# Table of Fermi velocity and density of states at the Fermi level for crystals of two elements

This table records the Fermi velocity and density of states at the Fermi level calculated for 6 crystals of two elements. Elk 10.4.9 was used with PBE throughout. The geometries used here came from an earlier relaxation with PBEsol. The column of mean atomic mass was derived from the formulas alone.

```
crystal  structure  mean Fermi velocity (×10⁵ m/s)  DOS at the Fermi level (states/eV per atom)  mean atomic mass (u)
ZrN      rock salt                          10.210                                          0.3                  52.6
NiCu          R-3m                           3.895                                          0.8                  61.1
NiCu       WC type                           3.813                                          0.8                  61.1
MnTe     rock salt                           5.200                                          0.8                  91.3
GaSn      wurtzite                           8.894                                          0.4                  94.2
VW            Cmmm                           5.042                                          0.9                 117.4
```

In most cases, a higher Fermi velocity went with a lower density of states at the Fermi level. VW and NiCu (WC type) went against this. With a Fermi velocity of 5.042 ×10⁵ m/s, VW exceeded NiCu (WC type), at 3.813 ×10⁵ m/s, yet the density of states at the Fermi level of VW was 0.9 states/eV per atom and thus higher than the 0.8 states/eV per atom of NiCu (WC type). Of the crystals in the table, ZrN had the highest Fermi velocity, at 10.210 ×10⁵ m/s, and NiCu (WC type) the lowest, at 3.813 ×10⁵ m/s.